### Results for films that contain selenium: surface energy and minimum direct gap

Using r2SCAN in GPAW 26.7.0, we calculate the surface energy and minimum direct gap for each of 15 films that contain selenium. The table shows the values.

```
crystal,crystal structure,film,surface energy (J/m²),minimum direct gap (eV)
Cd2SeS(11-20),R-3m,7.8 Å,0.605,0.5
RuSe2(001),Pa-3,12.0 Å,1.029,0.8
Pb4TeSeS2(100),C2/m,21.1 Å,0.409,1.0
Pb5Se2S3(010),Immm,9.2 Å,0.282,1.1
Cd2TeSe(110),Pmn2_1,8.0 Å,0.538,1.3
GaTlSe2(100),I4/mcm,8.0 Å,0.198,1.3
ZnHgSe2(11-20),P3m1,8.3 Å,0.191,1.6
ZnCdSe2(11-20),P3m1,12.4 Å,0.291,1.9
ZnCd2SeS2(100),I-4m2,8.1 Å,0.414,1.9
CdSe(11-20),wurtzite,8.6 Å,0.324,2.0
ZnSe(10-10),wurtzite,6.9 Å,0.369,2.4
Mg3HgSe2S2(11-20),P3m1,6.2 Å,0.496,2.5
CaSe(001),rock salt,14.7 Å,0.444,2.6
MgSe(001),rock salt,13.6 Å,0.399,2.9
LiGaSe2(110),I-42d,4.2 Å,0.309,3.1
```

For these crystals, the minimum direct gap tells us little about the surface energy: the two show no clear relation. The surface energy is highest for RuSe2(001), at 1.029 J/m², and lowest for ZnHgSe2(11-20), at 0.191 J/m².